The table below lists 11 sheets that contain bismuth together with their electron affinity, band gap and ionisation energy, all of which were calculated with PBEsol+D3(BJ) in GPAW. Before these calculations, the crystal structures had been relaxed with a different method, namely PBE+D3(BJ).

```
crystal                     form  electron affinity (eV)  band gap (eV)  ionisation energy (eV)
BiSb3Te5Se              2 layers                   4.289           0.38                    4.67
CaBiS2F                 2 layers                   4.539           0.44                    4.98
Bi4Sb2Te9           single layer                   4.150           0.87                    5.02
Bi2Sb2Te3S3             2 layers                   4.662           0.46                    5.12
Bi2TeSe2                3 layers                   4.666           0.62                    5.28
Bi2Se2S      parallel, Se over S                   4.933           0.53                    5.46
BiSbSe3             single layer                   4.788           0.70                    5.49
BiSbS3              single layer                   5.238           0.71                    5.95
BiI3                    2 layers                   3.766           2.37                    6.14
LiBiBr4             single layer                   4.545           2.44                    6.99
LiBiCl4                 2 layers                   4.675           2.76                    7.43
```

Crystals with a larger band gap tend to have a higher ionisation energy as well, although this is a tendency rather than a strict rule. Bi4Sb2Te9 and Bi2Se2S run against this tendency. Bi4Sb2Te9 has the larger band gap (0.87 eV against 0.53 eV), while its ionisation energy of 5.02 eV is lower than the 5.46 eV of Bi2Se2S.